Crystals with the rock-salt structure and their volume per atom and formation energy

For 7 crystals with the rock-salt structure we calculated the volume per atom and formation energy with SevenNet-0+D3(BJ) in SevenNet, and the table collects those values. Keep in mind that the mean atomic mass comes from the formula, not from the calculations.

| crystal | volume per atom (Å³) | mean atomic mass (u) | formation energy (eV/atom) |
|---|---|---|---|
| CsI | 56.761 | 130 | -1.8053 |
| RbF | 22.667 | 52 | -2.7458 |
| CdS | 20.049 | 72 | -0.6378 |
| LiBr | 19.294 | 43 | -1.7694 |
| SrO | 17.198 | 52 | -2.8983 |
| ZnO | 9.952 | 41 | -1.3919 |
| MgO | 9.277 | 20 | -2.8679 |

A crystal with a larger volume per atom here usually also has a higher mean atomic mass, though it isn't a strict rule. Not every crystal fits, though. RbF has a volume per atom of 22.667 Å³ against 20.049 Å³ for CdS, but its mean atomic mass, at 52 u, is lower than the 72 u of CdS. Among these crystals, CsI has the largest volume per atom, 56.761 Å³, while MgO has the smallest, 9.277 Å³. Averaged over the 3 crystals that contain oxygen, the volume per atom is 12.142 Å³, while the others come to 29.693 Å³.